Electron affinity and minimum direct gap of selected films that contain chlorine

Here are electron affinity and minimum direct gap of 10 films that contain chlorine. Every number comes from an r2SCAN calculation in GPAW 26.7.0. Structures were not relaxed at this level but taken from a PBE relaxation.

| crystal | crystal structure | film | electron affinity (eV) | minimum direct gap (eV) |
|---|---|---|---|---|
| Ge4Cl(0001) | – | 13 Å, H-capped, Cl at the surface | 5.8 | 0.33 |
| CuCl(10-10) | wurtzite | 16.6 Å | 4.1 | 1.18 |
| ScH2Cl(11-20) | P6/mmm | 7.1 Å | 4.1 | 1.51 |
| CuAgCl2(11-20) | P3m1 | 7.9 Å | 3.9 | 1.63 |
| GaCuPCl(11-20) | R3m | 7.7 Å | 3.6 | 2.17 |
| Cd2AsCl(11-20) | P3m1 | 4.5 Å | 3.6 | 2.37 |
| LiCuCl2(11-20) | P3m1 | 7.8 Å | 2.7 | 2.76 |
| Rb5H4Cl(001) | I4/mmm | 12.4 Å | 0.5 | 3.22 |
| Li2ICl(11-20) | R-3m | 10.0 Å | 1.8 | 4.24 |
| NaCl(110) | rock salt | 8.0 Å | 1.6 | 5.10 |

The electron affinity of Ge4Cl(0001) is the largest in the set (5.8 eV), and that of Rb5H4Cl(001) is the smallest (0.5 eV). Electron affinity and minimum direct gap run against each other here: a larger electron affinity mostly comes with a smaller minimum direct gap. Li2ICl(11-20) goes against this: its electron affinity is larger than that of Rb5H4Cl(001) (1.8 eV against 0.5 eV), yet its minimum direct gap is larger (4.24 eV against 3.22 eV).